**Calculated Young's modulus and elastic constant C13 for crystals of space group P-3m1**

Below are 9 crystals of space group P-3m1. For each one, the table gives Young's modulus and elastic constant C13. The values come from PBEsol calculations in VASP 6.6.1.

| crystal | Young's modulus (GPa) | C13 (GPa) |
|---|---|---|
| KAu3Se2 | 20 | 13 |
| Lu2YF9 | 122 | 20 |
| Mg3AsP | 72 | 32 |
| Ti2NbAl3 | 143 | 39 |
| Sn3Te2S | 76 | 39 |
| Ba2SrF6 | 73 | 51 |
| Ti3Al2Mo | 181 | 76 |
| ScInN2 | 308 | 100 |
| ScAl2InO6 | 251 | 144 |

Sort the crystals by Young's modulus. The elastic constant C13 then mostly rises along the list. So a higher Young's modulus tends to go with a higher elastic constant C13. The tendency does not hold for Lu2YF9 and Ba2SrF6. The Young's modulus is 122 GPa for Lu2YF9 and 73 GPa for Ba2SrF6. The elastic constant C13 is 20 GPa for Lu2YF9 and 51 GPa for Ba2SrF6, so lower for Lu2YF9. Group the crystals. 3 of them contain aluminium, with a mean Young's modulus of 192 GPa. The others give a mean of 112 GPa.